# Results for crystals that contain sulfur: band gap and formation energy

The table below gives the band gap and formation energy of 9 crystals that contain sulfur, as calculated with PBE+D4 in VASP.

```
crystal     structure  band gap (eV)  formation energy (eV/atom)
Na2S     antifluorite           2.53                     -1.1115
Na2S             Pnma           2.24                     -1.0817
MgHgS2           P3m1           0.84                     -0.8627
AlBiS3           P3m1           1.53                     -0.7332
Zn3SeS2          C222           1.15                     -0.6704
CdS         rock salt           0.25                     -0.6415
ZnHgS2           P3m1           0.45                     -0.5067
ZnHgTeS          P3m1           0.00                     -0.3386
CuHgTeS          P3m1           0.00                     -0.0838
```

- Of all crystals listed, CuHgTeS has the highest formation energy, at -0.0838 eV/atom, and Na2S (antifluorite) the lowest, at -1.1115 eV/atom.
- The formation energy and the band gap broadly run in opposite directions: the crystals with a higher formation energy mostly have a smaller band gap.
- This does not hold for AlBiS3 and MgHgS2. The formation energy of AlBiS3 is higher (-0.7332 eV/atom against -0.8627 eV/atom), but its band gap is larger, at 1.53 eV against 0.84 eV.
- A mean formation energy of -0.4480 eV/atom is found for the 4 crystals that contain mercury, compared with -0.8477 eV/atom for the rest.